Point defects in crystals that contain mercury compared by change in volume per atom and substitution energy

The table lists the change in volume per atom and substitution energy of 7 point defects in crystals that contain mercury, all calculated with r2SCAN in the unnamed plane-wave code.

| crystal | crystal structure | defect | change in volume (%) | substitution energy (eV) |
|---|---|---|---|---|
| Cu2HgGeS4 | I-42m | Al-doped, +1.5% biaxial strain in the (001) plane, cell of 32 atoms | -0.4 | -1.186 |
| HgTe | zinc blende | Cu-doped, cell of 32 atoms | -2.5 | 0.359 |
| HgP4 | P2_1/c | Si-doped, cell of 30 atoms | -0.5 | 0.632 |
| LaHg2 | P6/mmm | Sr-doped, −3% biaxial strain in the (0001) plane, cell of 36 atoms | 0.9 | -0.028 |
| Cu2HgSnTe4 | I-42m | Bi-doped, cell of 32 atoms | 2.3 | 1.071 |
| CdHg2Se2S | Cmc2_1 | Cl-doped, cell of 36 atoms | 2.0 | -0.196 |
| Cd2Hg2Te3Se | R3m | In-doped, cell of 32 atoms | 0.8 | -0.306 |

We find the highest substitution energy for Bi-doped Cu2HgSnTe4, at 1.071 eV, and the lowest substitution energy for Al-doped Cu2HgGeS4, at -1.186 eV. We see no clear link between the change in volume per atom and the substitution energy here.